Computed density of states at the Fermi level, mean nearest-neighbour distance and maximum atomic spin moment of selected crystals that contain nickel

Listed here are 9 crystals that contain nickel with their density of states at the Fermi level, mean nearest-neighbour distance and maximum atomic spin moment. The values were calculated with PBE, using the unnamed plane-wave code. The mean atomic mass is not a calculated result but follows directly from the formula.

```
crystal,structure,mean atomic mass (u),DOS at the Fermi level (states/eV per atom),mean nearest-neighbour distance (Å),max. spin moment of an atom (μB)
Ni5Pt,C2/m,81.42,1.651,2.53,0.73
Fe5Co2Ni3,P4/mmm,57.32,0.880,2.51,2.69
Mn2NiSn,Ama2,71.82,0.804,2.51,2.70
Fe2NiSn,Ama2,72.27,0.763,2.49,2.49
Fe5Co3Ni2,Cmmm,57.34,1.062,2.46,2.77
Mn2Fe2Ni,Fmm2,56.05,1.197,2.42,2.53
Mn3Ni3AsP2,P-62m,53.08,0.786,2.30,2.59
ZnCdNi2O4,Cm,44.90,0.195,1.99,1.51
Ni2O3,R-3c,33.08,0.668,1.93,0.40
```

Of the crystals listed, Ni5Pt has the highest density of states at the Fermi level, at 1.651 states/eV per atom, and ZnCdNi2O4 the lowest, at 0.195 states/eV per atom. Crystals with a higher density of states at the Fermi level tend to have a larger mean nearest-neighbour distance as well, although the relation is not strict. One exception is Mn2Fe2Ni: its density of states at the Fermi level of 1.197 states/eV per atom is higher than the 0.804 states/eV per atom of Mn2NiSn, but its mean nearest-neighbour distance, 2.42 Å, is smaller than that of Mn2NiSn, 2.51 Å.